# Notes on crystals of space group P6_3mc: band gaps

We consider 9 crystals of space group P6_3mc. Their band gaps were computed in GPAW at the LDA level and are listed below. Each structure had first been relaxed with a different method, PBEsol. Unlike the other columns, the mean atomic mass requires no calculation. The formula determines it.

| crystal | mean atomic mass (u) | band gap (eV) |
|---|---|---|
| NbSiC2 | 36 | 0.000 |
| MoC | 54 | 0.000 |
| TaSiC2 | 58 | 0.000 |
| TiC | 30 | 0.000 |
| Zn2GeO3 | 42 | 0.818 |
| ZnTe | 96 | 1.111 |
| ZnSe | 72 | 1.173 |
| Al4AsP3 | 34 | 1.603 |
| TiGeO4 | 31 | 4.197 |

The mean band gap is 0.000 eV among the 4 crystals that contain carbon. It is 1.780 eV among all other entries. Knowing the band gap of a crystal in this table does not tell us much about its mean atomic mass.